The table lists the maximum gap near the Fermi level, distance to the site's neighbours and change in volume per atom of 9 bismuth-doped crystals, which we calculate with PBEsol in VASP.

| crystal | crystal structure | defect | max. gap near the Fermi level (eV) | mean distance to neighbours (Å) | change in volume (%) |
|---|---|---|---|---|---|
| LaAlO3 | R-3c | Bi-doped, cell of 40 atoms | 2.915 | 2.2255 | 7.12 |
| ZrHfO4 | Cmmm | Bi-doped, cell of 24 atoms | 2.519 | 2.2144 | 2.41 |
| ZnWO4 | P2/c | Bi-doped, cell of 24 atoms | 2.199 | 2.2885 | 6.53 |
| Zn3SeS2 | R3 | Bi-doped, cell of 24 atoms | 1.699 | 2.8080 | 4.73 |
| Mg2GeSnO6 | R3 | Bi-doped, cell of 40 atoms | 1.386 | 2.2124 | 4.03 |
| Cs2SnI6 | Fm-3m | Bi-doped, cell of 36 atoms | 1.339 | 3.0511 | 0.57 |
| Zn2TeSe | R3m | Bi-doped, cell of 28 atoms | 0.573 | 2.6367 | 1.87 |
| CdHgSeS | R3m | Bi-doped, −3% biaxial strain in the (0001) plane, cell of 28 atoms | 0.471 | 2.7236 | 2.33 |
| Pb2TeSe | R-3m | Bi-doped, cell of 28 atoms | 0.368 | 3.0715 | −0.10 |

The data show a broad trend in which the change in volume per atom is larger where the maximum gap near the Fermi level is larger. Compared with Bi-doped Zn3SeS2, Bi-doped ZrHfO4 has a larger maximum gap near the Fermi level (2.519 eV against 1.699 eV) but a smaller change in volume per atom (2.41 % against 4.73 %), contrary to the trend. Bi-doped LaAlO3 has the largest maximum gap near the Fermi level in the table (2.915 eV), and Bi-doped Pb2TeSe has the smallest maximum gap near the Fermi level (0.368 eV).